We calculated the mean nearest-neighbour distance, ionisation energy and band gap of 9 films with (11-20) faces with PBEsol, using VASP 6.6.1, and collected the results in the table below.

| crystal | crystal structure | film | mean nearest-neighbour distance (Å) | ionisation energy (eV) | band gap (eV) |
|---|---|---|---|---|---|
| CdZnS2(11-20) | – | 8 Å, S at the surface | 2.3291 | 6.133 | 2.2 |
| Mg3HgTe3S(11-20) | P3m1 | 6.7 Å | 2.6168 | 5.500 | 1.9 |
| CdSe(11-20) | wurtzite | 8.6 Å | 2.5869 | 5.841 | 1.6 |
| AlIn3N4(11-20) | P3m1 | 6.9 Å | 2.0014 | 5.450 | 0.8 |
| MgZnSe2(11-20) | P3m1 | 10.2 Å | 2.4448 | 5.965 | 2.3 |
| Y2ScAlN4(11-20) | R3m | 6.5 Å | 2.0591 | 3.249 | 1.2 |
| Bi2TeSe(11-20) | R-3m | 4.7 Å | 2.7436 | 4.484 | 0.2 |
| BaTaSbO6(11-20) | P312 | 10.7 Å | 2.0142 | 7.222 | 2.5 |
| Al2GaSb3(11-20) | P3m1 | 4.3 Å | 2.6166 | 5.048 | 1.3 |

Of all entries, BaTaSbO6(11-20) has the largest band gap (2.5 eV) and Bi2TeSe(11-20) the smallest band gap (0.2 eV). There is a clear tendency here. Where the ionisation energy is higher, the band gap is usually larger too. CdZnS2(11-20) and MgZnSe2(11-20) are an exception. CdZnS2(11-20) has a higher ionisation energy than MgZnSe2(11-20) (6.133 eV and 5.965 eV), but a smaller band gap (2.2 eV and 2.3 eV). The 3 crystals that contain aluminium have a mean band gap of 1.1 eV, the rest one of 1.8 eV.